### Calculated band gap and volume per atom for crystals of space group R-3m

The band gap and volume per atom below were calculated for 11 crystals of space group R-3m with LDA, using ABINIT. The mean atomic mass is not a calculated result but follows from the formula.

\begin{tabular}{lrrr}
\hline
crystal & band gap (eV) & mean atomic mass (u) & volume per atom (Å³) \\
\hline
C & 0.000 & 12.0 & 9.0 \\
CaGe2 & 0.000 & 61.8 & 22.5 \\
GaAlN2 & 2.450 & 31.2 & 8.6 \\
Bi & 0.000 & 209.0 & 33.5 \\
TiTaC2 & 0.000 & 63.2 & 10.2 \\
ZrTaC2 & 0.000 & 74.0 & 11.5 \\
Zr2CO & 0.000 & 52.6 & 12.1 \\
ZrAl2B6 & 0.000 & 23.3 & 9.0 \\
YScIn2N4 & 1.901 & 52.4 & 12.3 \\
Zr2CN & 0.000 & 52.1 & 12.1 \\
As & 0.000 & 74.9 & 20.4 \\
\hline
\end{tabular}

A larger volume per atom tends to go with a higher mean atomic mass. YScIn2N4 goes against this: its volume per atom is larger than that of TiTaC2 (12.3 Å³ against 10.2 Å³), yet its mean atomic mass is lower (52.4 u against 63.2 u). At 33.5 Å³, the volume per atom of Bi is the largest in the table. At 8.6 Å³, that of GaAlN2 is the smallest. The 5 crystals that contain carbon have a mean volume per atom of 11.0 Å³, the others one of 17.7 Å³.